### Antimony-doped crystals, distance to the site's neighbours and change in volume per atom from calculation

For 13 antimony-doped crystals, distance to the site's neighbours and change in volume per atom were computed at the SevenNet-0 level using SevenNet 0.13.0 and are summarized in the table.

```
crystal  crystal structure                                                                defect  mean distance to neighbours (Å)  change in volume (%)
Na3P              P6_3/mmc                                            Sb-doped, cell of 24 atoms                            3.198                   3.9
Ti9WGe6               Amm2                                            Sb-doped, cell of 32 atoms                            2.842                   1.2
MgCdSeS               Pmm2                                            Sb-doped, cell of 24 atoms                            2.777                   2.4
MgCdTe2               P3m1  Sb-doped, +1.6% biaxial strain in the (0001) plane, cell of 36 atoms                            2.775                   0.0
Ga2CdS4                I-4                                            Sb-doped, cell of 35 atoms                            2.692                   1.6
ZnS                 P6_3mc                                            Sb-doped, cell of 36 atoms                            2.691                   2.5
SiGe5                 Imm2     Sb-doped, +1% biaxial strain in the (001) plane, cell of 30 atoms                            2.618                   1.1
SiGe2                 C2/m                                            Sb-doped, cell of 24 atoms                            2.609                   2.0
Si6GeC                P3m1                                            Sb-doped, cell of 32 atoms                            2.551                   1.1
SiGe2C                P3m1                                            Sb-doped, cell of 36 atoms                            2.276                   1.9
ZnGa2O4             spinel                                            Sb-doped, cell of 28 atoms                            2.150                   4.8
GeSn3O8               C2/m                                            Sb-doped, cell of 48 atoms                            2.033                   0.4
SiO2                 I-42d                                            Sb-doped, cell of 48 atoms                            1.972                   2.2
```

No clear relation between distance to the site's neighbours and change in volume per atom is apparent in this set. Distance to the site's neighbours is almost the same for Sb-doped MgCdSeS and Sb-doped MgCdTe2 (2.777 Å, 2.775 Å), whereas their change in volume per atom values are 2.4 % and 0.0 %. Sb-doped ZnGa2O4 has the largest change in volume per atom in the table (4.8 %), and Sb-doped MgCdTe2 has the smallest change in volume per atom (0.0 %). The change in volume per atom averages 1.3 % over the 6 entries that contain germanium and 2.5 % over all other entries.